Table of lattice parameter a, minimum optical phonon frequency and maximum zone-centre phonon frequency without LO shift, crystals of the WC type

Scope: 8 crystals of the WC type. Quantities: lattice parameter a, minimum optical phonon frequency and maximum zone-centre phonon frequency without LO shift. All were calculated with AM05 in SIESTA.

```
crystal  a (Å)  min. optical phonon at Γ (cm⁻¹)  max. phonon at Γ, no LO shift (cm⁻¹)
SrLa     3.877                             54.2                                114.18
TiAl     2.852                            185.1                                351.28
WGe      3.153                            214.4                                280.14
WSi      3.092                            331.2                                417.49
NbN      2.936                            528.8                                543.85
TaN      2.923                            535.4                                552.11
VN       2.715                            582.3                                616.17
WC       2.900                            601.4                                630.69
```

SrLa has the largest lattice parameter a in the table, at 3.877 Å. VN has the smallest, at 2.715 Å. Sorting by maximum zone-centre phonon frequency without LO shift roughly reverses the order by lattice parameter a. A higher maximum zone-centre phonon frequency without LO shift mostly means a smaller lattice parameter a. The trend fails for NbN and TiAl. Of the two, NbN has the higher maximum zone-centre phonon frequency without LO shift, at 543.85 cm⁻¹ against 351.28 cm⁻¹. Yet its lattice parameter a of 2.936 Å is larger than the 2.852 Å of TiAl. Mean lattice parameter a: 2.858 Å for the 3 crystals that contain nitrogen, 3.175 Å for the rest. VN 2.715 Å, NbN 2.936 Å, TaN 2.923 Å: one element steps down its group, but the lattice parameter a is not monotonic.